Calculations with PBEsol in VASP provide the density, mean nearest-neighbour distance and net spin moment per atom of 9 crystals of space group C2/m, which are set out in the table below.

```
crystal	density (g/cm³)	mean nearest-neighbour distance (Å)	net moment per atom (μB)
Ca2Mn3O8	4.191	1.9349	0.7
Nb2Mn2O7	4.453	1.8952	0.9
CrAgS2	5.165	2.3434	0.0
AlFe2BiO6	6.074	1.8272	0.4
Gd2AlGaO6	7.286	1.9980	1.4
Mn2Cu3	8.365	2.5353	1.3
Mn3CoNi2Pt2	12.107	2.5851	1.6
Mn2CuIr	12.287	2.5613	0.0
Co3Pt2	15.131	2.5261	1.2
```

Of all the crystals listed, Co3Pt2 shows the highest density (15.131 g/cm³), while the lowest density belongs to Ca2Mn3O8 (4.191 g/cm³). On the whole, crystals with a higher density also tend to have a larger mean nearest-neighbour distance, although the tendency is not without exceptions. An exception can be seen in AlFe2BiO6 compared with Ca2Mn3O8, since AlFe2BiO6 has a higher density (6.074 g/cm³ as opposed to 4.191 g/cm³) but a smaller mean nearest-neighbour distance (1.8272 Å as opposed to 1.9349 Å). The mean density is 5.501 g/cm³ among the 4 crystals that contain oxygen and 10.611 g/cm³ among those that do not.